## Table of volumes per atom for crystals of three elements

Calculated values of the volumes per atom for 17 crystals of three elements are collected in the table. The calculations used PET-MAD-S 1.6+D3(BJ) in UPET 0.3.1. One column is not a calculated result: the mean atomic mass, which is fixed by the formula.

| crystal | volume per atom (Å³) | mean atomic mass (u) |
|---|---|---|
| MgZnO2 (R-3m) | 9.4 | 30.42 |
| Cd7Se2S5 (R3m) | 25.9 | 78.94 |
| AlBN2 (R3m) | 8.1 | 16.45 |
| Ga2SeS (Cm) | 22.9 | 62.62 |
| LiTaO3 (P4/mbm) | 11.2 | 47.18 |
| MoTeSe (P3m1) | 23.0 | 100.84 |
| AlInO3 (Cc) | 14.8 | 37.96 |
| ScInN2 (P4/mmm) | 11.8 | 46.95 |
| TiCl2F2 (Cmmm) | 22.6 | 31.35 |
| Ru2SiGe (P2_1) | 13.5 | 75.71 |
| Ga5As3P2 (Cm) | 21.4 | 63.53 |
| BaMoS4 (I4_1/a) | 27.7 | 60.25 |
| CaLiP (P-62m) | 19.0 | 26.00 |
| Zr3HfO8 (P-4m2) | 11.1 | 48.35 |
| In2TeSe (Cm) | 32.4 | 109.05 |
| SrMg2Bi2 (P-3m1) | 31.7 | 110.84 |
| TiSiS4 (P-4m2) | 22.3 | 34.03 |

At the top of the range of volume per atom is In2TeSe with 32.4 Å³. At the bottom is AlBN2 with 8.1 Å³. A larger volume per atom mostly goes with a higher mean atomic mass in this table. TiCl2F2 goes against this tendency. Its volume per atom is larger than that of Ru2SiGe (22.6 Å³ against 13.5 Å³), yet its mean atomic mass, 31.35 u, is lower than the 75.71 u of Ru2SiGe. Another case to look at is CaLiP compared with Zr3HfO8. Although CaLiP has the larger volume per atom of the two, at 19.0 Å³ against 11.1 Å³, its mean atomic mass is lower: 26.00 u for CaLiP, 48.35 u for Zr3HfO8.